### Crystals that contain tellurium: maximum atomic spin moment and band gap

The table lists the maximum atomic spin moment and band gap of 6 crystals that contain tellurium, calculated with PBEsol in the unnamed plane-wave code.

```
crystal,max. spin moment of an atom (μB),band gap (eV)
SrCoTeO (Cmcm),0.67,0.0
FeSbTeC (Pmn2_1),1.59,0.0
MnCuTe2 (P4/mmm),3.80,0.0
MnZnAl4Te8 (C2),4.09,0.4
MnCd3Te4 (P-43m),4.29,0.5
KGdTe2 (R-3m),6.95,0.7
```

Crystals with a larger maximum atomic spin moment mostly have a larger band gap.